**Calculated density and volume per atom of crystals of space group P-3m1 that contain nitrogen**

For each of 15 crystals of space group P-3m1 that contain nitrogen, the table records the density and volume per atom as calculated with r2SCAN+rVV10 in VASP.

| crystal | density (g/cm³) | volume per atom (Å³) |
|---|---|---|
| Zr2SN2 | 5.55 | 14.5 |
| InBN2 | 4.66 | 13.7 |
| ScBN2 | 3.51 | 9.9 |
| AlP2N3 | 3.00 | 12.1 |
| HfMoN2 | 11.59 | 10.8 |
| In2PN | 6.86 | 16.6 |
| Ga2PN | 5.93 | 12.9 |
| B2PN | 3.58 | 7.7 |
| TiMoN2 | 7.29 | 9.8 |
| TaNbN2 | 11.63 | 10.8 |
| Al2PN | 3.55 | 11.6 |
| AlB2N3 | 2.29 | 11.0 |
| ZrMoN2 | 8.09 | 11.0 |
| BSbN2 | 4.76 | 14.0 |
| Ti3NO2 | 5.44 | 9.7 |

The volume per atom is largest for In2PN and smallest for B2PN, the two values being 16.6 Å³ and 7.7 Å³. Within this set, knowing the density of a crystal says little about its volume per atom. Mean atomic mass divided by volume per atom gives the density. If mass is expressed in u and volume in Å³, the quotient multiplied by 1.6605 is the density in g/cm³. With a density of 3.58 g/cm³, B2PN nearly matches Al2PN (3.55 g/cm³). Its volume per atom of 7.7 Å³, however, is clearly different from the 11.6 Å³ of Al2PN.